The table below lists the calculated volume per atom, density of states near the Fermi level and density of 9 crystals of space group C2/m, obtained with PBEsol in SIESTA. The mean atomic mass is not a calculated result: it follows directly from the formula.

\begin{tabular}{lrrrr}
\hline
crystal & volume per atom (Å³) & DOS within 0.2 eV of the Fermi level (states/eV per atom) & density (g/cm³) & mean atomic mass (u) \\
\hline
WAs2 & 17.028 & 0.402 & 10.85 & 111.23 \\
Ta2Nb2CrN5 & 10.266 & 0.411 & 10.83 & 66.97 \\
ZrHf2TiN4 & 11.089 & 0.353 & 10.33 & 69.01 \\
Cu3AuSn4 & 19.600 & 0.316 & 9.13 & 107.81 \\
TiNb4N5 & 10.351 & 0.415 & 7.85 & 48.95 \\
BaNi2As2 & 19.401 & 0.715 & 6.93 & 80.91 \\
Sr2LaTaP4 & 23.641 & 0.208 & 5.43 & 77.37 \\
Li4NiPdAs4 & 17.085 & 0.215 & 4.79 & 49.26 \\
SiGeSn & 25.877 & 0.074 & 4.69 & 73.14 \\
\hline
\end{tabular}

The volume per atom ranges from 10.266 Å³ for Ta2Nb2CrN5 up to 25.877 Å³ for SiGeSn. Density of states near the Fermi level and volume per atom tend to move in opposite directions here, a higher density of states near the Fermi level mostly coming with a smaller volume per atom.

Against the tendency, BaNi2As2 combines a higher density of states near the Fermi level than ZrHf2TiN4 (0.715 states/eV per atom against 0.353 states/eV per atom) with a volume per atom that is larger (19.401 Å³ against 11.089 Å³). Splitting the table helps. For the 3 crystals that contain nitrogen, the mean volume per atom is 10.569 Å³, and for the remaining ones it is 20.439 Å³.

Not all of the crystals here need be makeable, and calculations of this kind cannot settle that. Some exist only on paper.